### The band gap, formation energy and volume per atom of crystals that contain calcium

With rMS-RPBEl in VASP, the band gap, formation energy and volume per atom were calculated for 7 crystals that contain calcium. The results are listed in the table.

| crystal | structure | band gap (eV) | formation energy (eV/atom) | volume per atom (Å³) |
|---|---|---|---|---|
| Ca2SiO4 | I4/mmm | 4.85 | -2.75 | 11.0 |
| Ca2ScRuO6 | Fm-3m | 0.27 | -2.25 | 12.7 |
| CaPb3F8 | Pm-3m | 4.93 | -2.53 | 17.2 |
| CaCuAs | P-62m | 0.00 | -0.70 | 19.3 |
| CaCuAs | P4/nmm | 0.00 | -0.72 | 19.9 |
| CaCuAs | P6_3/mmc | 0.00 | -0.80 | 20.5 |
| CaCuAs | I4_1md | 0.00 | -0.75 | 20.7 |

A tendency is seen between formation energy and band gap. Where the formation energy is higher, the band gap is mostly smaller. Against this tendency, the band gap of CaPb3F8 (4.93 eV) is larger than that of Ca2SiO4 (4.85 eV), although CaPb3F8 has a higher formation energy (-2.53 eV/atom against -2.75 eV/atom). The formation energy ranges from -2.75 eV/atom for Ca2SiO4 to -0.70 eV/atom for CaCuAs (P-62m).